Properties of crystals of space group Pm: volume per atom, density and formation energy

Listed here are volume per atom, density and formation energy for 8 crystals of space group Pm. The values were obtained from calculations with r2SCAN in the unnamed code. The mean atomic mass was obtained from the formula, not from the calculations.

```
crystal,mean atomic mass (u),volume per atom (Å³),density (g/cm³),formation energy (eV/atom)
AlGa2InSb3As,90.18,28.92,5.2,-0.2398
ZrHf3Si2C2,88.36,14.26,10.3,-0.4463
Ni4Si3Ge,48.96,12.25,6.6,-0.4136
MgCd2Te3,105.32,34.78,5.0,-0.7287
ZrHfTi2Si4,59.72,16.10,6.2,-0.8340
HfTi2WSi4,71.30,14.99,7.9,-0.5761
ZrSi7C8,23.99,11.05,3.6,-0.2344
HfTiNb3Ru5,101.04,15.70,10.7,-0.4925
```

Where the volume per atom is larger, the mean atomic mass is usually higher too. One exception is given by ZrHfTi2Si4 and ZrHf3Si2C2, with values of volume per atom of 16.10 Å³ and 14.26 Å³ and values of mean atomic mass of 59.72 u and 88.36 u. Here the crystal with the larger volume per atom, ZrHfTi2Si4, has the lower mean atomic mass.